This table gives calculated values, not measured ones: the volumes per atom of 13 crystals that contain nitrogen, obtained with PBE+D3(BJ) in VASP. The mean atomic mass column derives from the formula of each crystal, not from the calculations.

| crystal | structure | volume per atom (Å³) | mean atomic mass (u) |
|---|---|---|---|
| Ga3Se3N | P-62m | 28.0 | 66 |
| CaYH2N | P-6m2 | 20.9 | 29 |
| AlGaAsN | P-6m2 | 19.9 | 46 |
| InBSbN | Cm | 18.2 | 65 |
| GaInN2 | P3m1 | 13.6 | 53 |
| ZnGeN2 | P-6m2 | 12.9 | 42 |
| B4SbN3 | P-6m2 | 12.8 | 26 |
| AlGa3In2N6 | P31m | 12.6 | 46 |
| GaB7P4N4 | Pmm2 | 12.4 | 20 |
| Al2B4SbN5 | P-3m1 | 12.2 | 24 |
| Zn4SiGe2SnN8 | P1 | 11.8 | 42 |
| AlB2N3 | P-3m1 | 10.8 | 15 |
| Al2GaB3N6 | Cm | 8.9 | 20 |

A higher mean atomic mass tends to go with a larger volume per atom in this table. AlGa3In2N6 departs from this tendency: its mean atomic mass is higher than that of CaYH2N (46 u against 29 u), yet its volume per atom is smaller (12.6 Å³ against 20.9 Å³). The comparison of Zn4SiGe2SnN8 with B4SbN3 gives another counterexample. Although Zn4SiGe2SnN8 has the higher mean atomic mass of the two (42 u against 26 u), its volume per atom is smaller than that of B4SbN3, at 11.8 Å³ against 12.8 Å³.